Calculated Debye temperature and effective hole mass of crystals of space group I4mm

Below are 8 crystals of space group I4mm with their Debye temperature and effective hole mass, each calculated with PBEsol using VASP 6.6.1.

| crystal | elastic Debye temperature (K) | hole mass (mₑ) |
|---|---|---|
| BaSr2CaSb2O | 235.08 | 0.2 |
| LuScInN3 | 550.65 | 0.3 |
| YScInN3 | 592.63 | 0.4 |
| Sr4H4Br3Cl | 279.70 | 0.8 |
| CsRb3I2Br2 | 133.17 | 1.1 |
| Cs3RbI2Br2 | 127.57 | 1.2 |
| Cs2TeICl5 | 127.81 | 1.6 |
| Cs2TeBrCl5 | 135.03 | 1.8 |

Crystals with a larger effective hole mass tend to have a lower Debye temperature, though not in every case. YScInN3 runs against this trend. Its effective hole mass is larger than that of BaSr2CaSb2O (0.4 mₑ against 0.2 mₑ), yet its Debye temperature is higher (592.63 K against 235.08 K).

Another exception appears with Cs3RbI2Br2 and Cs2TeBrCl5. Although Cs2TeBrCl5 has the larger effective hole mass, 1.8 mₑ compared with 1.2 mₑ for Cs3RbI2Br2, its Debye temperature of 135.03 K is higher than that of Cs3RbI2Br2, which is 127.57 K. A mean effective hole mass of 1.4 mₑ holds for the 4 crystals that contain caesium, against 0.4 mₑ for the rest.